**Table of mean nearest-neighbour distance and density for crystals of three elements**

This table holds calculated mean nearest-neighbour distance and density for 18 crystals of three elements. I ran the calculations in UPET at the PET-OMat-S level. The column with the mean atomic mass is taken from the formula, not from the calculations.

| crystal | structure | mean nearest-neighbour distance (Å) | mean atomic mass (u) | density (g/cm³) |
|---|---|---|---|---|
| Cr2AlB2 | Cmmm | 2.018 | 30.52 | 5.377 |
| SiGeS4 | I-4 | 2.165 | 38.16 | 2.591 |
| CrWO6 | P4/mmm | 1.896 | 41.48 | 4.994 |
| TiWO5 | Pmn2_1 | 1.854 | 44.53 | 5.447 |
| TiMoH | Cm | 1.864 | 48.27 | 6.978 |
| Ge3Sn3N8 | P-6 | 1.915 | 49.01 | 5.552 |
| RuWO5 | Pmma | 1.918 | 52.13 | 7.322 |
| Si5GeSn2 | Pm | 2.423 | 56.31 | 3.857 |
| ScBiO3 | cubic perovskite | 2.205 | 60.39 | 7.423 |
| Si2GeSn | R3m | 2.471 | 61.88 | 4.154 |
| NbZn2Fe | P4/mmm | 2.658 | 69.88 | 7.922 |
| TaNbB2 | P2_1/m | 2.150 | 73.87 | 10.699 |
| Al2CoPt | P2_1 | 2.449 | 76.99 | 9.428 |
| ZnHgS2 | Cm | 2.416 | 82.52 | 5.876 |
| In2WB2 | Imm2 | 2.146 | 87.02 | 8.934 |
| MnPd2Sn | Heusler | 2.781 | 96.62 | 9.692 |
| La2MgIn9 | P-3m1 | 3.262 | 111.29 | 6.864 |
| Sr2Cd5Pt5 | P-6m2 | 2.884 | 142.72 | 10.863 |

Crystals with a higher mean atomic mass mostly have a larger mean nearest-neighbour distance as well. I note In2WB2 and Si5GeSn2 as one departure from the rule. The mean atomic mass of In2WB2 (87.02 u) is higher than that of Si5GeSn2 (56.31 u), and still its mean nearest-neighbour distance, 2.146 Å, is smaller than 2.423 Å. Compared with Cr2AlB2, TiMoH is also out of line. Its mean atomic mass is higher (48.27 u against 30.52 u), whereas its mean nearest-neighbour distance is smaller (1.864 Å against 2.018 Å). The mean nearest-neighbour distance ranges from 1.854 Å for TiWO5 to 3.262 Å for La2MgIn9.